Crystals of three elements: shear modulus, density and bulk modulus

This section collects shear modulus, density and bulk modulus for 15 crystals of three elements. All values are my own SOGGA results from VASP.

| crystal | structure | shear modulus (GPa) | density (g/cm³) | bulk modulus (GPa) |
|---|---|---|---|---|
| Ti2Co3Ir3 | R-3m | 153 | 13.93 | 287.65 |
| YAl3O6 | R3 | 108 | 4.62 | 198.86 |
| Y3AlO6 | R3 | 70 | 5.22 | 154.02 |
| LaScO3 | P-6m2 | 38 | 4.23 | 117.47 |
| TeSeO6 | R-3 | 115 | 5.96 | 115.30 |
| LaLuO3 | P-6m2 | 40 | 6.15 | 110.76 |
| CuSi2P3 | Imm2 | 54 | 3.36 | 108.15 |
| AgSi2P3 | Cm | 40 | 3.77 | 98.32 |
| Ga6As5N | P31m | 46 | 5.56 | 82.43 |
| MgBe3Se4 | P-43m | 33 | 4.02 | 70.58 |
| GaAgSe2 | I-42d | 18 | 5.81 | 62.74 |
| CaCuBi | Pnma | 33 | 7.59 | 57.03 |
| InAgSe2 | I-42d | 14 | 5.86 | 55.85 |
| Mg3BeSe4 | P-43m | 19 | 3.53 | 55.13 |
| AgInTe2 | I-42d | 14 | 6.09 | 46.17 |

Of all entries, Ti2Co3Ir3 shows the highest density (13.93 g/cm³) and CuSi2P3 the lowest (3.36 g/cm³). I see no clear relation between bulk modulus and density in this table.